The table below lists the density of states near the Fermi level and maximum shift of a host atom of 10 hydrogen interstitials in crystals that contain tin, as calculated with r2SCAN in the unnamed code.

\begin{tabular}{lrrrr}
\hline
crystal & crystal structure & defect & DOS within 0.4 eV of the Fermi level (states/eV per atom) & max. shift of a host atom (Å) \\
\hline
La5Sn3 & P6\_3/mcm & H interstitial, cell of 33 atoms & 0.838 & 0.015 \\
Sn & fcc & H interstitial, cell of 28 atoms & 0.493 & 0.156 \\
CuPd2Sn & Pmmm & H interstitial, cell of 33 atoms & 0.428 & 0.026 \\
Sn4S5 & I4/m & H interstitial, cell of 37 atoms & 0.340 & 0.168 \\
SiSn & Ama2 & H interstitial, cell of 49 atoms & 0.332 & 0.339 \\
Ag4SnBi & F-43m & H interstitial, cell of 25 atoms & 0.312 & 0.284 \\
GaCu6Sn & P-6m2 & H interstitial, cell of 25 atoms & 0.274 & 0.048 \\
Si2Ge7Sn5 & R3m & H interstitial, cell of 43 atoms & 0.127 & 1.820 \\
Si3GeSnC3 & R3m & H interstitial, cell of 33 atoms & 0.078 & 0.268 \\
Si8Ge5Sn & R3m & H interstitial, cell of 43 atoms & 0.070 & 0.359 \\
\hline
\end{tabular}

Of the crystals in the table, the H interstitial in Si2Ge7Sn5 has the largest maximum shift of a host atom, at 1.820 Å, and the H interstitial in La5Sn3 the smallest maximum shift of a host atom, at 0.015 Å. As a broad tendency, the crystals with a higher density of states near the Fermi level are the ones with a smaller maximum shift of a host atom, though not in every case.

One exception is the H interstitial in Sn4S5 compared with the H interstitial in GaCu6Sn. Although the density of states near the Fermi level of the H interstitial in Sn4S5 is higher, at 0.340 states/eV per atom against 0.274 states/eV per atom, its maximum shift of a host atom of 0.168 Å is larger than the 0.048 Å of the H interstitial in GaCu6Sn. A mean maximum shift of a host atom of 0.816 Å is found for the 3 crystals that contain germanium, and one of 0.148 Å for the remaining crystals.